**Calculated Poisson's ratio, Debye temperature and volume per atom of crystals of space group Pmmn**

The table below lists the Poisson's ratio, Debye temperature and volume per atom of 17 crystals of space group Pmmn. All values were calculated with PET-OMat-S in UPET.

```
crystal     Poisson's ratio  elastic Debye temperature (K)  volume per atom (Å³)
Cu3Bi                 0.348                         223.95                 16.36
SrLaPd4Ge4            0.342                         241.73                 20.11
CoCu2Sn               0.373                         277.41                 13.75
NiCu2Sn               0.356                         292.77                 13.81
Ni3Pd                 0.357                         358.32                 12.02
TaVNi4                0.353                         364.33                 12.40
MnFeCoNi              0.346                         374.24                 11.47
NiIr                  0.291                         397.17                 12.79
CoCu                  0.320                         407.90                 11.33
NbVNi4                0.333                         425.56                 12.29
Mn3Fe3Ge2             0.310                         470.95                 11.62
VNi4Mo                0.306                         474.51                 11.84
WSiGe                 0.205                         478.38                 14.55
VNi3                  0.309                         483.68                 11.16
TiNiSi2               0.308                         489.69                 13.62
ScInN2                0.261                         571.80                 12.28
Sc4GaInN6             0.242                         675.62                 11.54
```

In most cases, a higher Poisson's ratio goes together with a lower Debye temperature. The trend does not hold for Ni3Pd and Cu3Bi. Although Ni3Pd has the higher Poisson's ratio of the two (0.357 against 0.348), its Debye temperature is higher than that of Cu3Bi (358.32 K against 223.95 K). If the table is split into the 4 crystals that contain copper and the others, the mean Poisson's ratio is 0.349 for the first group and 0.305 for the second.